The following table holds calculated band gaps for 11 crystals of space group R3 that contain oxygen. The calculations used LDA and were run in GPAW 26.7.0. The crystal structures had been relaxed beforehand with PBEsol. Only the mean atomic mass comes from the formula. It is not an outcome of the calculations.

| crystal | band gap (eV) | mean atomic mass (u) |
|---|---|---|
| AlGa2InO6 | 2.65 | 37.7 |
| TiCu2SnO6 | 0.00 | 39.0 |
| HfZn2GeO6 | 2.73 | 47.8 |
| LiHgAs3O6 | 2.00 | 48.0 |
| NaHgAs3O6 | 1.45 | 49.5 |
| KHgAs3O6 | 1.39 | 50.9 |
| In2CdGeO6 | 0.94 | 51.1 |
| Fe2RuBiO6 | 0.00 | 51.8 |
| LiCuIr2O6 | 0.00 | 55.1 |
| LiAgIr2O6 | 0.00 | 59.5 |
| LaAlBi2O6 | 2.75 | 68.0 |

Knowing the mean atomic mass of a crystal here says little about its band gap. A nearly equal mean atomic mass, 50.9 u for KHgAs3O6 and 51.8 u for Fe2RuBiO6, does not mean a similar band gap. The values are 1.39 eV and 0.00 eV.